## Computed mean nearest-neighbour distance and density of crystals that contain silicon

We consider 11 crystals that contain silicon. Their mean nearest-neighbour distance and density were computed in VASP at the optB86b-vdW level and are listed below. The mean atomic mass in the table was not computed. It is fixed by the chemical formula.

\begin{tabular}{lrrrr}
\hline
crystal & structure & mean nearest-neighbour distance (Å) & mean atomic mass (u) & density (g/cm³) \\
\hline
Pt3IrSi4 & Pm & 2.422 & 111.22 & 12.335 \\
ZrHfRe2Si2 & Pm & 2.581 & 116.38 & 12.177 \\
PdPtSiGe & Pmn2\_1 & 2.467 & 100.55 & 10.540 \\
CoPtSiGe & Pmn2\_1 & 2.362 & 88.68 & 10.353 \\
NiPdSiGe & Pmm2 & 2.383 & 66.46 & 7.944 \\
CoIr2Si6 & P-3m1 & 2.378 & 67.99 & 7.720 \\
TiWSi4 & F222 & 2.511 & 57.34 & 6.894 \\
Mo3SiC4 & P-43m & 1.938 & 45.50 & 6.182 \\
Ti3TaSi4 & Pmmm & 2.595 & 54.61 & 6.118 \\
Si2GeC & P3m1 & 2.176 & 35.20 & 3.945 \\
SiC & NiAs type & 2.038 & 20.05 & 3.932 \\
\hline
\end{tabular}

The mean atomic mass and the density tend to rise together. Where the mean atomic mass is higher, the density is mostly higher too. ZrHfRe2Si2 is an exception. Its mean atomic mass is higher than that of Pt3IrSi4 (116.38 u against 111.22 u). Yet its density, 12.177 g/cm³, is lower than that of Pt3IrSi4, 12.335 g/cm³.